### The electron affinity, surface energy and mean nearest-neighbour distance of films that contain sulfur

None of the numbers below were measured. The electron affinity, surface energy and mean nearest-neighbour distance of these 16 films that contain sulfur were calculated with r2SCAN+D3(BJ) in the unnamed code.

| crystal | crystal structure | film | electron affinity (eV) | surface energy (J/m²) | mean nearest-neighbour distance (Å) |
|---|---|---|---|---|---|
| CdSO4(100) | Pmn2_1 | 9.8 Å | 4.329 | 0.62 | 1.601 |
| Sc4Se2SO3(100) | C2 | 4.4 Å | 3.453 | 0.52 | 2.167 |
| LaSO(110) | Cmce | 10.7 Å | 1.610 | 1.16 | 2.217 |
| LiCuS(11-20) | P6_3/mmc | 5.8 Å | 3.181 | 0.94 | 2.256 |
| ZrSO(100) | P4/nmm | 3.6 Å | 4.304 | 0.65 | 2.262 |
| Zn2SeS(11-20) | P3m1 | 5.8 Å | 3.251 | 0.59 | 2.304 |
| GaInS3(11-20) | R3c | 9.5 Å | 5.280 | 0.56 | 2.314 |
| BaTiS4(001) | C2/c | 8.3 Å | 3.751 | 0.42 | 2.315 |
| Ag2GeTeS2(010) | Imm2 | 5.9 Å | 4.407 | 0.42 | 2.350 |
| Ca2SF2(11-20) | P-3m1 | 9.7 Å | 1.201 | 0.95 | 2.377 |
| ZnCdSeS(11-20) | R3m | 12.0 Å | 3.990 | 0.42 | 2.396 |
| ZnCd2Se2S(100) | I-4m2 | 4.2 Å | 3.560 | 0.46 | 2.421 |
| Ag2SnSeS2(100) | Cmc2_1 | 6.1 Å | 4.173 | 0.33 | 2.424 |
| La4S3N2(100) | Pnnm | 10.2 Å | 3.177 | 1.18 | 2.522 |
| Mg2SnS3(10-10) | P-3m1 | 16.4 Å | 2.887 | 0.87 | 2.524 |
| KYS2(11-20) | R-3m | 8.1 Å | 2.025 | 0.88 | 2.754 |

Look down the table and a trend appears: crystals whose electron affinity is larger usually have a surface energy that is lower. Compare CdSO4(100) with BaTiS4(001). CdSO4(100) has a larger electron affinity, 4.329 eV against 3.751 eV, and still its surface energy, at 0.62 J/m², is higher than that of BaTiS4(001), at 0.42 J/m². Likewise, ZrSO(100) has a larger electron affinity than Sc4Se2SO3(100) (4.304 eV and 3.453 eV respectively), yet its surface energy is higher: 0.65 J/m², compared with 0.52 J/m² for Sc4Se2SO3(100). Split the table in two. The 5 crystals that contain selenium average 0.46 J/m² in surface energy, the others 0.79 J/m².